Crystals that contain nitrogen: band gap, shortest interatomic distance and c/a ratio

We calculated band gap, shortest interatomic distance and c/a ratio for 7 crystals that contain nitrogen with PBE, using the unnamed plane-wave code, and put the results in the table below. The mean atomic mass follows directly from the chemical formula, so no calculation was needed for it.

```
crystal,structure,mean atomic mass (u),band gap (eV),shortest distance (Å),c/a
GaN,wurtzite,42,1.71,1.967,1.63
InN,wurtzite,64,0.00,2.183,1.62
GaN,P4_2/mnm,42,1.73,1.938,0.58
Si3N4,P6_3/m,20,4.25,1.743,0.38
Ge3N4,P6_3/m,39,1.82,1.852,0.38
AlN,wurtzite,20,4.04,1.902,1.60
W2N,P-3m1,127,0.00,2.178,1.91
```

In most cases, a crystal with a larger shortest interatomic distance also has a larger c/a ratio. It doesn't hold for InN compared with GaN (wurtzite). Its shortest interatomic distance is larger (2.183 Å against 1.967 Å), yet its c/a ratio, at 1.62, is smaller than that of GaN (wurtzite), at 1.63. The series AlN 1.60, GaN (wurtzite) 1.63, InN 1.62 changes just one element down the group, yet c/a ratio has no consistent direction.